## Point defects in crystals that contain nickel: defect formation energy and density of states near the Fermi level

For 13 point defects in crystals that contain nickel, the defect formation energy and density of states near the Fermi level were calculated with r2SCAN, using GPAW, and are collected in the table that follows.

\begin{tabular}{lrrrr}
\hline
crystal & crystal structure & defect & defect formation energy (eV) & DOS within 0.4 eV of the Fermi level (states/eV per atom) \\
\hline
TlNi2S2 & I4/mmm & Tl vacancy, cell of 24 atoms & 0.5 & 0.94 \\
TlNi2Se2 & I4/mmm & Se-on-Tl antisite, cell of 25 atoms & 1.4 & 0.88 \\
NiCu2 & Immm & Cu vacancy, cell of 26 atoms & 1.5 & 0.86 \\
Co2NiS4 & spinel & S-on-Ni antisite, cell of 28 atoms & 3.4 & 0.55 \\
LiNi2P2 & I4/mmm & P vacancy, cell of 24 atoms & 2.6 & 0.52 \\
HfAlNi & P-62m & Hf vacancy, cell of 26 atoms & 3.5 & 0.50 \\
NiAs & NiAs type & As-on-Ni antisite, cell of 32 atoms & 3.1 & 0.50 \\
Al4NiRhRu2 & Pmm2 & Al vacancy (next to 6 Al, 2 Rh and 6 Ru), cell of 31 atoms & 4.4 & 0.47 \\
NiGe2 & fluorite & Ge-on-Ni antisite, cell of 24 atoms & 2.6 & 0.36 \\
YNi2B2C & I4/mmm & Y vacancy, cell of 29 atoms & 4.7 & 0.32 \\
CoNi3Si8 & I4/mmm & Si-on-Ni antisite (site 1 of 2), cell of 24 atoms & 4.0 & 0.27 \\
CoNi2Si6 & I4/mmm & Si-on-Co antisite, cell of 36 atoms & 4.3 & 0.24 \\
CoNiSi4 & R-3m & Ni vacancy, cell of 23 atoms & 2.9 & 0.22 \\
\hline
\end{tabular}

The density of states near the Fermi level ranges from 0.22 states/eV per atom for the Ni vacancy in CoNiSi4 to 0.94 states/eV per atom for the Tl vacancy in TlNi2S2. The density of states near the Fermi level and the defect formation energy tend to move in opposite directions: where the density of states near the Fermi level is higher, the defect formation energy is mostly lower. The tendency does not hold in every case. Compare the Al vacancy in Al4NiRhRu2 and the Ni vacancy in CoNiSi4: the former has the higher density of states near the Fermi level (0.47 states/eV per atom against 0.22 states/eV per atom), but its defect formation energy is higher (4.4 eV against 2.9 eV). A second exception is found in the S-on-Ni antisite in Co2NiS4 and the Ge-on-Ni antisite in NiGe2: the S-on-Ni antisite in Co2NiS4 has the higher density of states near the Fermi level (0.55 states/eV per atom against 0.36 states/eV per atom), yet its defect formation energy of 3.4 eV is higher than that of the Ge-on-Ni antisite in NiGe2, which is 2.6 eV. For the 3 crystals that contain silicon, the mean density of states near the Fermi level amounts to 0.24 states/eV per atom, compared with 0.59 states/eV per atom for the remainder of the table.

The defect energies are for neutral defects, with atoms exchanged with the pure elements.